The table below lists the lattice parameter a and maximum zone-centre phonon frequency without LO shift of 9 crystals of space group P3m1 that contain sulfur, as calculated with Stillinger-Weber in LAMMPS.

```
crystal,a (Å),"max. phonon at Γ, no LO shift (cm⁻¹)"
Hg8Te2Se3S3,4.29,333
Cd3Hg3Se5S,4.26,351
Hg8Se3S5,4.20,343
Zn2Cd4TeS5,4.11,437
Zn6Te2Se3S,4.10,418
Zn3Cd3TeS5,4.08,441
Zn3CdTeS3,4.06,444
Zn3Hg3SeS5,4.02,447
Zn3Cd3SeS5,4.02,445
```

Of the crystals listed, Zn3Hg3SeS5 has the highest maximum zone-centre phonon frequency without LO shift (447 cm⁻¹), while Hg8Te2Se3S3 has the lowest maximum zone-centre phonon frequency without LO shift (333 cm⁻¹). As a rule, though not without exceptions, the lattice parameter a is smaller for those crystals whose maximum zone-centre phonon frequency without LO shift is higher.

An exception to this is found in Cd3Hg3Se5S and Hg8Se3S5. The maximum zone-centre phonon frequency without LO shift of Cd3Hg3Se5S is higher (351 cm⁻¹ against 343 cm⁻¹), yet its lattice parameter a is larger, at 4.26 Å compared with 4.20 Å. If the crystals that contain zinc are taken separately, 6 in number, their mean maximum zone-centre phonon frequency without LO shift is found to be 439 cm⁻¹, compared with 342 cm⁻¹ for the remainder.